**A table of elastic constant C33, elastic constant C44 and elastic constant C11 for crystals that contain sulfur**

Here we look at 8 crystals that contain sulfur. Their elastic constant C33, elastic constant C44 and elastic constant C11 were calculated with PET-MAD-S 1.6, using UPET 0.3.1, and are given in the table.

\begin{tabular}{lrrrr}
\hline
crystal & structure & C33 (GPa) & C44 (GPa) & C11 (GPa) \\
\hline
ZrS & WC type & 327.7 & 130.16 & 216.28 \\
Cd6TeSe2S3 & P4/mmm & 117.3 & 28.50 & 106.37 \\
MgZn2Hg3S6 & P3m1 & 109.6 & 16.86 & 82.90 \\
Mg5Cd3S8 & P3m1 & 96.4 & 16.03 & 84.04 \\
Zn5Se4S & I-4m2 & 89.2 & 41.72 & 111.58 \\
Mg3Hg2SeS4 & R3m & 84.5 & 15.55 & 75.66 \\
Ag3SBr & R3 & 46.6 & 8.97 & 52.49 \\
Ge8Sn4Te8SeS3 & P3m1 & 25.0 & 27.86 & 76.00 \\
\hline
\end{tabular}

ZrS comes out with the highest elastic constant C33 in the table, 327.7 GPa, while Ge8Sn4Te8SeS3 has the lowest, 25.0 GPa. Crystals with a higher elastic constant C11 mostly also have a higher elastic constant C33. This does not hold for Zn5Se4S and MgZn2Hg3S6, though: the elastic constant C11 of Zn5Se4S is higher (111.58 GPa compared with 82.90 GPa), yet its elastic constant C33 is lower than that of MgZn2Hg3S6 (89.2 GPa compared with 109.6 GPa).